The following table holds the ionisation energy, band gap and electron affinity of 12 films with (0001) faces. Each value was obtained from an HSE06@PBE calculation in GPAW. Before these calculations, the structures were relaxed with PBE.

| crystal | crystal structure | film | ionisation energy (eV) | band gap (eV) | electron affinity (eV) |
|---|---|---|---|---|---|
| MgSiO3(0001) | R-3 | 4.6 Å | 5.88 | 4.779 | 1.10 |
| Rh2S3(0001) | – | 8 Å, Rh at the surface | 5.62 | 0.646 | 4.97 |
| In2S3(0001) | R-3c | 6.0 Å | 6.55 | 2.127 | 4.42 |
| Rh4Ir2S9(0001) | – | 8 Å, Ir at the surface | 5.73 | 0.536 | 5.20 |
| Ge3N4(0001) | – | 8 Å, N at the surface | 6.78 | 1.864 | 4.92 |
| MgGeO3(0001) | R-3 | 9.3 Å | 7.16 | 5.339 | 1.82 |
| Ge15P2N18(0001) | – | 8 Å, P at the surface | 6.59 | 2.087 | 4.50 |
| AlN(0001) | P6_3/mmc | 8.4 Å | 6.28 | 4.486 | 1.80 |
| Si15P2N18(0001) | – | 7 Å, P at the surface | 6.70 | 2.764 | 3.93 |
| Si(0001) | P6_3/mmc | 9.5 Å, H-capped | 4.96 | 1.492 | 3.46 |
| Al2Rh4S9(0001) | – | 8 Å, Al at the surface | 6.89 | 1.920 | 4.97 |
| SrMgCdP2(0001) | – | 15 Å, Mg at the surface | 4.24 | 1.818 | 2.43 |

- Where the band gap is larger, the electron affinity is usually smaller.
- The tendency does not hold for In2S3(0001) and SrMgCdP2(0001). Although the band gap is larger for In2S3(0001), at 2.127 eV compared with 1.818 eV, its electron affinity of 4.42 eV is larger than the 2.43 eV of SrMgCdP2(0001).
- The comparison of Ge15P2N18(0001) and Si(0001) likewise runs against the tendency. Ge15P2N18(0001) has a band gap of 2.087 eV, which is larger than the 1.492 eV of Si(0001). Its electron affinity of 4.50 eV is nevertheless larger than the 3.46 eV of Si(0001).
- Averaged over the 3 crystals that contain magnesium, the electron affinity is 1.78 eV. For the remaining crystals the mean is 4.24 eV.